For 6 crystals of space group C2/m that contain tellurium, we calculated the Poisson's ratios with r2SCAN+D3(BJ), using the unnamed code, and the results are collected in the table below. The column for mean atomic mass is derived from each formula and does not depend on the calculations.

```
crystal     mean atomic mass (u)  Poisson's ratio
SbAsTe3                   115.90           0.2330
AsPTe3                     97.74           0.2308
ZrHf2Te2S4                 92.40           0.2271
P2Te3                      88.95           0.2299
TiSn2Te2S4                 74.30           0.2296
BiAsTe3                   133.34           0.2501
```

The values of the Poisson's ratio span from 0.2271, found for ZrHf2Te2S4, to 0.2501, found for BiAsTe3. Crystals with a higher mean atomic mass tend to have a higher Poisson's ratio as well. Compare ZrHf2Te2S4 with P2Te3. The mean atomic mass is higher for ZrHf2Te2S4 (92.40 u against 88.95 u), but the Poisson's ratio of ZrHf2Te2S4 is lower (0.2271 against 0.2299).